The table lists formation energy and lattice parameter b for 11 crystals of space group C2/m that contain iodine, calculated with rev-vdW-DF2 in VASP.

```
crystal	formation energy (eV/atom)	b (Å)
CdSnI4	-0.835	4.3540
MnI2	-0.675	4.0847
FeNiI4	-0.379	3.9373
NiPbI4	-0.606	4.1454
InCuI4	-0.609	4.1486
SiTeI2	-0.121	3.5764
SiSI2	-0.216	3.5899
LiFeI4	-0.750	3.9981
SiSeI2	-0.158	3.5926
CuI2	-0.406	3.7803
BiI	-0.506	4.4018
```

The formation energy tends to fall as the lattice parameter b rises, with some exceptions. The comparison between BiI and LiFeI4 breaks the pattern. The lattice parameter b is 4.4018 Å for BiI and 3.9981 Å for LiFeI4, but the formation energy of BiI, −0.506 eV/atom, is higher than the −0.750 eV/atom found for LiFeI4. Of the entries, 3 contain silicon. Their formation energy averages −0.165 eV/atom, that of the others −0.596 eV/atom.